## Crystals of space group P-43m: elastic constant C44 and Debye temperature

For 10 crystals of space group P-43m, the table gives elastic constant C44 and Debye temperature. The values come from GFN1-xTB calculations run in tblite. Only the mean atomic mass is not calculated. It is fixed by the formula.

\begin{tabular}{lrrr}
\hline
crystal & C44 (GPa) & elastic Debye temperature (K) & mean atomic mass (u) \\
\hline
Ga3AlAs4 & 28.83 & 265 & 67.0 \\
GaB3P4 & 90.09 & 669 & 28.3 \\
Si7Sn & 48.33 & 435 & 39.4 \\
Ag3AuCl4 & 7.47 & 117 & 82.8 \\
Si3Ge4Sn & 38.11 & 316 & 61.7 \\
In4AsN3 & 14.81 & 200 & 72.0 \\
Al4SbP3 & 40.63 & 381 & 40.3 \\
InB3N4 & 142.58 & 807 & 25.4 \\
In4P3N & 30.33 & 261 & 70.8 \\
SiGe7 & 40.97 & 311 & 67.1 \\
\hline
\end{tabular}

Crystals with a higher elastic constant C44 mostly have a higher Debye temperature as well. Compare In4P3N with Ga3AlAs4. In4P3N has the higher elastic constant C44, 30.33 GPa against 28.83 GPa, and still its Debye temperature of 261 K is lower than the 265 K of Ga3AlAs4. The elastic constant C44 is highest for InB3N4 and lowest for Ag3AuCl4, at 142.58 GPa and 7.47 GPa respectively.